# Calculated effective hole mass and volume per atom for crystals that contain tin

The table holds calculated effective hole mass and volume per atom for 17 crystals that contain tin. All runs used vdW-DF-cx in SIESTA 5.4.2.

```
crystal       structure  hole mass (mₑ)  volume per atom (Å³)
GeSnO4           Pmn2_1            2.00                11.206
ZnSnSeS             R3m            0.55                27.890
Li2WSnO6             R3            2.83                10.699
TiSn3O8           I-42m            1.74                11.321
Zn4Si2GeSnN8         P1            0.63                11.469
GeSnO2           Cmc2_1            1.07                15.966
GeSnO3             C2/m            0.48                13.473
PtSnS4             P2/m            0.44                20.077
MgSnS2             P4mm            0.27                23.920
Li2ZnSnS4           I-4            0.56                21.536
HfGeSn2O8          Immm            1.69                11.988
SnSiO4             Cmmm            1.44                10.236
Sc2GeSnO7            Cm            4.24                13.403
MgSnO2             P4mm            1.65                17.482
MgSnN2            I-42d            0.34                14.440
MgSn3O4            P4mm            1.15                17.476
GeSnS4            P-3m1            0.60                20.967
```

The largest effective hole mass in the table belongs to Sc2GeSnO7, at 4.24 mₑ, and the smallest to MgSnS2, at 0.27 mₑ. On the whole, a larger effective hole mass mostly comes with a smaller volume per atom here. Compare Sc2GeSnO7 with SnSiO4: Sc2GeSnO7 has the larger effective hole mass (4.24 mₑ versus 1.44 mₑ), but a volume per atom (13.403 Å³) that is larger than that of SnSiO4 (10.236 Å³). The 10 crystals that contain oxygen have a mean effective hole mass of 1.83 mₑ. The others average 0.48 mₑ.